Calculated values of elastic constant C13 and elastic constant C12 follow for 17 crystals of space group I-4m2. Method: SevenNet-0. Program: SevenNet. The mean atomic mass is not a calculated result. It follows from the formula.

| crystal | mean atomic mass (u) | C13 (GPa) | C12 (GPa) |
|---|---|---|---|
| NbAl2Ru | 61.98 | 158.9 | 203 |
| HfVNiSi2 | 68.86 | 156.4 | 195 |
| TiNbAl2 | 48.68 | 101.6 | 178 |
| ZrVIrSi2 | 78.11 | 151.3 | 178 |
| HfCoNiSi2 | 70.46 | 151.3 | 148 |
| LaTaSiGeO8 | 45.71 | 110.0 | 72 |
| HfSi4Ge5 | 65.40 | 71.0 | 55 |
| BaNbMnP2 | 69.42 | 55.3 | 50 |
| Ga2CuPSe2 | 65.32 | 56.9 | 40 |
| Al2CuPSe2 | 51.07 | 59.8 | 39 |
| Ge5SnPb4 | 131.07 | 36.8 | 35 |
| Zn3Se2S | 64.36 | 52.5 | 33 |
| In2CuPSe2 | 80.35 | 42.2 | 31 |
| LaGdP2O8 | 40.51 | 86.0 | 26 |
| MgCdSi | 54.93 | 43.5 | 21 |
| CsKNClO8 | 29.12 | 8.4 | 17 |
| CsKBrNO8 | 32.83 | 10.5 | 14 |

The elastic constant C13 of NbAl2Ru is the highest in the set (158.9 GPa). The elastic constant C13 of CsKNClO8 is the lowest (8.4 GPa). In most cases, a higher elastic constant C13 goes with a higher elastic constant C12. LaGdP2O8 and BaNbMnP2 do not fit. With 86.0 GPa against 55.3 GPa, LaGdP2O8 has the higher elastic constant C13. Its elastic constant C12, 26 GPa, is nonetheless lower than that of BaNbMnP2, 50 GPa. Moving down the group in Al2CuPSe2 59.8 GPa, Ga2CuPSe2 56.9 GPa, In2CuPSe2 42.2 GPa, the elastic constant C13 decreases every time. For crystals that contain hafnium (3 of them), the average elastic constant C13 is 126.2 GPa. For the others it is 69.5 GPa.